Calculated quantities: elastic constant C12, estimated Vickers hardness and transverse speed of sound. Set: 8 crystals that contain antimony. Method: PET-MAD-S 1.6. Program: UPET 0.3.1.

| crystal | structure | C12 (GPa) | estimated Vickers hardness (GPa) | transverse speed of sound (km/s) |
|---|---|---|---|---|
| In3Sb2P | I-4m2 | 23 | 4 | 2.1 |
| GaIn2Sb2As | P3m1 | 30 | 4 | 2.1 |
| Al3Ga4InSb8 | R3m | 31 | 4 | 2.3 |
| Ga4Sb2AsP | P-42m | 42 | 5 | 2.6 |
| Al3GaSb2As2 | P3m1 | 40 | 5 | 2.7 |
| Al5Sb3As2 | R3m | 35 | 5 | 2.8 |
| Al2SbP | P-4m2 | 26 | 5 | 3.2 |
| B5SbAsP3 | R3m | 68 | 19 | 5.5 |

In general, where the transverse speed of sound is higher, the estimated Vickers hardness is higher too.